## Calculated density and volume per atom of crystals of space group R-3m that contain zinc

Calculations with PBE in GPAW 26.7.0 provided the density and volume per atom of 17 crystals of space group R-3m that contain zinc, which are presented in the following table. It should be added that the mean atomic mass follows from the formula alone and is not an outcome of the calculations.

| crystal | density (g/cm³) | mean atomic mass (u) | volume per atom (Å³) |
|---|---|---|---|
| K4ZnP2 | 1.94 | 41 | 34.664 |
| MgZnSe2 | 5.11 | 62 | 20.104 |
| Zn6InBi | 7.44 | 90 | 19.966 |
| MgZn | 3.96 | 45 | 18.811 |
| Zn6AlSb | 6.20 | 68 | 18.111 |
| ZnCd2Ag4Pd | 9.69 | 104 | 17.747 |
| Zr2VZn3 | 7.02 | 72 | 16.927 |
| La2Zn17 | 7.23 | 73 | 16.790 |
| Ce2Zn17 | 7.43 | 73 | 16.366 |
| Zn12WMo | 7.76 | 76 | 16.270 |
| Zn | 7.02 | 65 | 15.460 |
| Zn4GaHgOs2 | 12.55 | 114 | 15.092 |
| Zn4GaCdOs2 | 11.45 | 103 | 14.938 |
| MgZn4GaOs2 | 10.45 | 92 | 14.621 |
| ZnCdO2 | 7.42 | 52 | 11.745 |
| Mg3Zn2O5 | 4.80 | 28 | 9.822 |
| ZnSiN2 | 5.73 | 30 | 8.805 |

In the majority of cases, the crystals of higher density are also those of higher mean atomic mass. One departure from the trend concerns ZnCdO2 and Zn6AlSb. With 7.42 g/cm³ against 6.20 g/cm³, ZnCdO2 has the higher density, but its mean atomic mass (52 u) is lower than that of Zn6AlSb (68 u). The lower density of Zn6AlSb despite its heavier atoms is explained by the room they occupy: the volume per atom is 18.111 Å³, compared with 11.745 Å³ for ZnCdO2. Volumes calculated with PBE tend to be slightly larger than measured ones, so the densities come out slightly too low.